For 10 crystals that contain indium I calculated minimum optical phonon frequency, bulk modulus and Young's modulus with SevenNet-0. The runs were done in SevenNet 0.13.0, and the results are in the table.

```
crystal               min. optical phonon at Γ (cm⁻¹)  bulk modulus (GPa)  Young's modulus (GPa)
AlGa3InN5 (Imm2)                                98.42              169.26                 208.97
ScIn3O6 (R3)                                   122.11              155.60                 151.04
GaInBi2O6 (P-6m2)                               45.72              138.73                 104.63
Mg2GaIn3O8 (R-3m)                               76.20              135.38                 141.46
LiTi2InO6 (R3)                                 164.10              120.72                 145.08
ScAlIn2O4 (P-3m1)                               22.15               96.50                  93.29
BaSrIn2O5 (Cc)                                  73.28               95.64                 106.93
ScAlGaInS6 (Cm)                                 62.44               58.41                  56.76
Li5In3O4 (C2/m)                               -175.21               43.80                  50.76
KInRh (half-Heusler)                           103.85               41.52                  46.99
```

There is a positive tendency between bulk modulus and Young's modulus. Where the bulk modulus is higher, the Young's modulus is mostly higher too. GaInBi2O6 and LiTi2InO6 do not fit the tendency. The bulk modulus of GaInBi2O6 is higher (138.73 GPa against 120.72 GPa), while its Young's modulus is lower (104.63 GPa against 145.08 GPa). Bulk modulus ranges from 41.52 GPa for KInRh to 169.26 GPa for AlGa3InN5. In this table an imaginary frequency is listed as a negative number. Any such entry shows that the structure, as given, is not stable. Whether every crystal listed can be made is not something these calculations tell you. Some are known only as calculated structures.